Cohesive energies in crystals that contain oxygen

Calculated with PBEsol in VASP: cohesive energies of 11 crystals that contain oxygen. Before these calculations, all structures had been relaxed with r2SCAN. The mean atomic mass is not a calculated result. It follows from the formula.

| crystal | structure | mean atomic mass (u) | cohesive energy (eV/atom) |
|---|---|---|---|
| SiO2 | rutile | 20.03 | 6.7 |
| MgP2O6 | C2/m | 20.25 | 5.5 |
| Al2O3 | R-3c | 20.39 | 6.7 |
| ZnSiO3 | R3c | 28.29 | 5.5 |
| AlCuO2 | R-3m | 30.63 | 5.8 |
| TeSO6 | R-3 | 31.96 | 4.0 |
| BaCaO4 | Cmmm | 40.23 | 4.8 |
| SrZn2O3 | Immm | 44.40 | 4.4 |
| SrO | rock salt | 51.81 | 5.4 |
| SrO | P6_3/mmc | 51.81 | 5.3 |
| Sr3PbO4 | Pm-3m | 66.76 | 5.2 |

Cohesive energy and mean atomic mass tend to move in opposite directions. A higher cohesive energy usually comes with a lower mean atomic mass. Against the trend, SrO (rock salt) has a higher cohesive energy than TeSO6, 5.4 eV/atom against 4.0 eV/atom, and a mean atomic mass that is higher, 51.81 u against 31.96 u. With cohesive energy values of 5.5 eV/atom and 5.4 eV/atom, MgP2O6 and SrO (rock salt) are almost alike. In mean atomic mass they are not: 20.25 u against 51.81 u.